Calculated with PBEsol in VASP: maximum atomic spin moment, volume per atom and formation energy for 6 crystals that contain zirconium.

| crystal | max. spin moment of an atom (μB) | volume per atom (Å³) | formation energy (eV/atom) |
|---|---|---|---|
| ZrCrSb2 (P-3m1) | 2.8 | 21.928 | -0.294 |
| ZrHfFe4 (F-43m) | 1.7 | 13.650 | -0.343 |
| ZrCrCN (R3m) | 2.2 | 10.403 | -0.780 |
| ZrMn2PbO6 (R3) | 4.2 | 11.725 | -2.062 |
| KZr2TiO6 (P4/mmm) | 1.0 | 13.275 | -2.646 |
| ZrTiNb2O8 (Pmm2) | 0.5 | 10.374 | -2.878 |

Formation energy spans from -2.878 eV/atom for ZrTiNb2O8 to -0.294 eV/atom for ZrCrSb2. On the whole, formation energy follows volume per atom: the larger the volume per atom, the higher the formation energy, with exceptions. One exception: the volume per atom of KZr2TiO6 is larger than that of ZrCrCN, 13.275 Å³ against 10.403 Å³, yet its formation energy, -2.646 eV/atom, is lower than -0.780 eV/atom.

Whether each crystal can be made is not shown by calculations of this kind, and some are known only on paper.